# On the volume per atom, formation energy and band gap of crystals that contain indium

Here I collect 10 crystals that contain indium together with their volume per atom, formation energy and band gap. All values come from my own TM calculations in VASP.

```
crystal       structure  volume per atom (Å³)  formation energy (eV/atom)  band gap (eV)
TaNbIn2O8            P2                  12.2                      -2.410           3.50
LiInS2            I-42d                  22.3                      -1.008           2.43
LiInS2             R-3m                  18.3                      -1.028           1.91
Sc2AlInN4          Cmmm                  11.0                      -1.203           1.00
InAgS2            I-42d                  24.3                      -0.400           0.54
InAuS2            I-42d                  23.9                      -0.221           0.00
InNiSn     half-Heusler                  19.1                      -0.256           0.00
In3P2N            I-4m2                  21.7                       0.004           0.00
MgInSb     half-Heusler                  28.3                       0.148           0.00
TiIn               Pmma                  18.8                      -0.193           0.00
```

On the whole, crystals with a larger band gap have a lower formation energy, though the rule is not strict. Not every pair fits. For LiInS2 (I-42d) and Sc2AlInN4 the band gap is 2.43 eV and 1.00 eV, the formation energy -1.008 eV/atom and -1.203 eV/atom, so LiInS2 (I-42d) has the higher formation energy in spite of its larger band gap.